Net spin moment per atom and mean nearest-neighbour distance across crystals of space group P6_3/mmc

We calculate the net spin moment per atom and mean nearest-neighbour distance of 9 crystals of space group P6_3/mmc with PBEsol, running VASP, and collect the results in this table. The mean atomic mass column needs only the formula of each crystal, not a calculation.

| crystal | net moment per atom (μB) | mean nearest-neighbour distance (Å) | mean atomic mass (u) |
|---|---|---|---|
| CoNiSi | 0.07 | 2.30 | 48.6 |
| AlNi3 | 0.12 | 2.47 | 50.8 |
| InCoAu | 0.23 | 2.63 | 123.6 |
| CsNiCl3 | 0.40 | 2.61 | 59.6 |
| SrMnO3 | 0.60 | 2.05 | 38.1 |
| CrCoGe | 0.72 | 2.39 | 61.2 |
| FeTe | 1.11 | 2.52 | 91.7 |
| Co | 1.58 | 2.44 | 58.9 |
| EuAgBi | 2.32 | 3.01 | 156.3 |

In most cases, a crystal whose mean nearest-neighbour distance is larger also has a higher mean atomic mass. Compare AlNi3 with CrCoGe: AlNi3 has a larger mean nearest-neighbour distance (2.47 Å against 2.39 Å), and still its mean atomic mass is lower (50.8 u against 61.2 u). EuAgBi has the largest mean nearest-neighbour distance in the table, at 3.01 Å, and SrMnO3 has the smallest, at 2.05 Å.